The following 11 crystals of space group P3m1 were calculated with PET-OMat-S in UPET 0.3.1, and the table reports their mean nearest-neighbour distance, shear modulus and longitudinal speed of sound.

\begin{tabular}{lrrr}
\hline
crystal & mean nearest-neighbour distance (Å) & shear modulus (GPa) & longitudinal speed of sound (km/s) \\
\hline
Ga3InSb4 & 2.7181 & 22.93 & 3.661 \\
ZrTi3Re8 & 2.7089 & 55.88 & 4.807 \\
Cd2TeS & 2.6481 & 13.63 & 3.408 \\
Al3Sb2As & 2.5963 & 30.16 & 4.853 \\
GaAlAs2 & 2.4837 & 39.22 & 5.171 \\
Al2AsP & 2.4129 & 43.17 & 6.632 \\
ZrCo6Si4Ge2 & 2.3846 & 114.76 & 6.879 \\
TaWC & 2.1524 & 126.40 & 5.279 \\
TiVC & 2.0604 & 59.86 & 7.039 \\
Al2CS & 2.0470 & 58.38 & 8.039 \\
ScAl5N6 & 1.9210 & 92.68 & 9.651 \\
\hline
\end{tabular}

The shear modulus is highest for TaWC and lowest for Cd2TeS, with values of 126.40 GPa and 13.63 GPa respectively. In general, the mean nearest-neighbour distance falls as the shear modulus rises, though not in every case. One departure concerns ZrCo6Si4Ge2 and Al2CS. The shear modulus is 114.76 GPa for ZrCo6Si4Ge2 and 58.38 GPa for Al2CS, while the mean nearest-neighbour distance is 2.3846 Å and 2.0470 Å respectively, so the mean nearest-neighbour distance of ZrCo6Si4Ge2 is larger despite the higher shear modulus.